r2SCAN calculations in VASP 6.6.1 gave the densities of states near the Fermi level listed here for 9 crystals of two elements. Before these calculations, the structures had been relaxed with r2SCAN+D3(BJ). The mean atomic mass was derived from the formula alone.

```
crystal  structure  DOS within 0.2 eV of the Fermi level (states/eV per atom)  mean atomic mass (u)
ScCl          R-3m                                                        1.6                    40
TaSe2     P6_3/mmc                                                        0.8                   113
In2Se3         R3m                                                        0.6                    93
TaS2     CdI2 type                                                        0.5                    82
CuS      rock salt                                                        0.5                    48
TiTe2    CdI2 type                                                        0.4                   101
NiS2        P6_3mc                                                        0.3                    41
SnSe2          R3m                                                        0.2                    92
TiSe2    CdI2 type                                                        0.2                    69
```

Across these crystals, the mean atomic mass showed no clear dependence on the density of states near the Fermi level.